## Shortest interatomic distance and volume per atom for crystals of two elements

For 16 crystals of two elements I ran PBEsol calculations in the unnamed plane-wave code. The table shows the resulting shortest interatomic distance and volume per atom. I didn't compute the mean atomic mass. It is simply worked out from the formula.

```
crystal,structure,shortest distance (Å),mean atomic mass (u),volume per atom (Å³)
SiO2,CdI2 type,1.791,20.03,9.3
KS,P-62m,2.123,35.58,29.5
Cr2N,P-31m,1.895,39.33,9.3
Mn2B,I4/mcm,2.031,40.23,8.5
SiGe,CsCl type,2.771,50.36,16.4
GeS,GeS type,2.436,52.34,18.5
V3Ga,Pm-3n,2.361,55.64,13.2
YSi,rock salt,2.872,58.50,23.7
Mo3S4,R-3,2.397,59.44,18.7
FeRh,CsCl type,2.568,79.38,13.0
KI,rock salt,3.503,83.00,43.0
NbAs,I4_1md,2.603,83.91,17.1
GaSb,zinc blende,2.646,95.74,28.5
CrI3,BiI3 type,2.667,108.17,29.8
ZrOs,CsCl type,2.812,140.73,17.1
PbI2,2H-MoS2 type,3.202,153.67,37.9
```

I get the largest volume per atom for KI, 43.0 Å³, and the smallest volume per atom for Mn2B, 8.5 Å³. Crystals with a larger shortest interatomic distance mostly have a larger volume per atom as well, though not in every case. It doesn't hold for every pair. For SiGe I get a shortest interatomic distance of 2.771 Å and a volume per atom of 16.4 Å³, for KS a shortest interatomic distance of 2.123 Å and a volume per atom of 29.5 Å³, so SiGe has the larger shortest interatomic distance but its volume per atom is smaller. The 3 crystals that contain iodine have a mean volume per atom of 36.9 Å³, the others one of 17.1 Å³.